**Calculated minimum direct gaps of crystals of four elements**

The minimum direct gaps of 6 crystals of four elements were calculated with r2SCAN+D3(BJ) in GPAW 26.7.0 and are tabulated below. The crystal structures were relaxed beforehand with HSE06+D3. Mean atomic mass is fixed by the formula and needs no calculation.

```
crystal              mean atomic mass (u)  minimum direct gap (eV)
H4CSN2 (P2_1/c)                       9.5                      4.8
TeH4CN2 (P2_1/c)                     21.5                      3.6
H4SeCN2 (P2_12_12)                   15.4                      3.6
Mg2Al2Te2S3 (P-3m1)                  50.4                      3.3
Mg2Ga2Te2S3 (P-3m1)                  59.9                      2.4
Mg2In2Te2S3 (P-3m1)                  70.0                      2.1
```

Of the crystals listed, H4CSN2 has the largest minimum direct gap (4.8 eV) and Mg2In2Te2S3 the smallest minimum direct gap (2.1 eV). Minimum direct gap and mean atomic mass tend to move in opposite directions, a larger minimum direct gap mostly going with a lower mean atomic mass. For the 3 crystals that contain carbon, the mean minimum direct gap is 4.0 eV, against 2.6 eV for the others.